**Crystals that contain hafnium: formation energy and volume per atom**

This exercise uses 15 crystals that contain hafnium. Their formation energy and volume per atom come from calculations with MS-PBEl in VASP 6.6.1. The mean atomic mass does not come from the calculations. It is found from the formula alone.

| crystal | structure | mean atomic mass (u) | formation energy (eV/atom) | volume per atom (Å³) |
|---|---|---|---|---|
| Hf3TaSiGe | Aem2 | 136.19 | -0.6441 | 17.947 |
| Hf6Ta2Si2GeC | C2 | 131.14 | -0.4659 | 16.914 |
| Hf3TaSiC | Aem2 | 126.09 | -0.3947 | 15.841 |
| Hf3AlN | Cmcm | 115.29 | -0.9321 | 16.577 |
| ZrHf2AlN | Cmc2_1 | 97.84 | -0.9517 | 16.915 |
| Hf2AlSi2 | Immm | 88.03 | -0.6016 | 16.625 |
| Zr2HfAlN | Cmcm | 80.39 | -0.9685 | 17.247 |
| ZrHfN2 | P-6m2 | 74.43 | -1.6551 | 11.803 |
| Zr5HfAl2N2 | Amm2 | 71.66 | -0.9802 | 17.401 |
| HfNi2Si2 | I4/mmm | 70.41 | -0.7208 | 13.329 |
| Hf2GeN4 | I-42d | 69.38 | -0.9668 | 12.732 |
| HfTiCN | R3m | 63.09 | -1.3347 | 10.983 |
| HfGe2N4 | I-42d | 54.25 | -0.3973 | 11.765 |
| HfTiO4 | I-4m2 | 48.39 | -3.2698 | 12.854 |
| HfGe5N8 | I-4 | 46.69 | -0.1385 | 12.039 |

Of all the crystals, HfGe5N8 has the highest formation energy. It is -0.1385 eV/atom. At the other end stands HfTiO4, with -3.2698 eV/atom. Sort the crystals by formation energy. The mean atomic mass then rises and falls without a clear trend.